Calculation of band gaps for crystals that contain arsenic

This table contains 12 crystals that contain arsenic. Their band gaps were computed in ABINIT with LDA. Prior to these calculations, all structures were relaxed with PBE. Unlike the other columns, the mean atomic mass follows directly from the formula.

| crystal | structure | band gap (eV) | mean atomic mass (u) |
|---|---|---|---|
| Al5As2P3 | I-4m2 | 1.36 | 38 |
| MnCuAs | P4/nmm | 0.00 | 64 |
| Al5Sb3As2 | I-4m2 | 0.91 | 65 |
| Al3SbAsP | P3m1 | 0.44 | 51 |
| AlInAsP | Pmm2 | 0.69 | 62 |
| Al5SbAs3P3 | Cm | 0.36 | 48 |
| PbSbAsO6 | P312 | 1.88 | 56 |
| MnAuAs | P4/nmm | 0.00 | 109 |
| GaAs | zinc blende | 0.00 | 72 |
| NbAs2 | I4/mmm | 0.00 | 81 |
| AlInSbAs | Pmm2 | 0.00 | 85 |
| Al5InAs3P3 | Cm | 1.10 | 47 |

Where the mean atomic mass is higher, the band gap is mostly smaller. One exception is given by Al5Sb3As2, whose mean atomic mass (65 u) is higher than that of Al5SbAs3P3 (48 u) while its band gap (0.91 eV) is larger than that of Al5SbAs3P3 (0.36 eV). A clear difference in band gap is found between MnCuAs (0.00 eV) and Al5Sb3As2 (0.91 eV), despite a nearly identical mean atomic mass of 64 u and 65 u.